Table of lattice parameter b and density for crystals of space group Cmmm that contain hydrogen

This section records the lattice parameter b and density calculated for 6 crystals of space group Cmmm that contain hydrogen. All values came from PET-OMat-S calculations carried out in UPET 0.3.1.

```
crystal  b (Å)  density (g/cm³)
Ca2NiH4   7.13            2.700
Mg2NiH4   6.40            2.845
Zn2NiH4   6.39            5.590
ZrFeH2    7.26            6.900
ZrNiH2    7.58            7.048
ZrCoH2    7.44            7.168
```

No crystal in the table exceeded ZrCoH2 in density (7.168 g/cm³), and none fell below Ca2NiH4 (2.700 g/cm³). The lattice parameter b and the density generally rose together: a larger lattice parameter b mostly went with a higher density. One exception was Ca2NiH4, whose lattice parameter b of 7.13 Å was larger than the 6.39 Å of Zn2NiH4, while its density, 2.700 g/cm³, was lower than that of Zn2NiH4, 5.590 g/cm³. For Mg2NiH4 and Zn2NiH4, the lattice parameter b was close (6.40 Å and 6.39 Å), whereas the density was not: 2.845 g/cm³ for Mg2NiH4 and 5.590 g/cm³ for Zn2NiH4. For the 3 crystals in the table that contain zirconium, the density averaged 7.039 g/cm³. The remaining crystals averaged 3.712 g/cm³.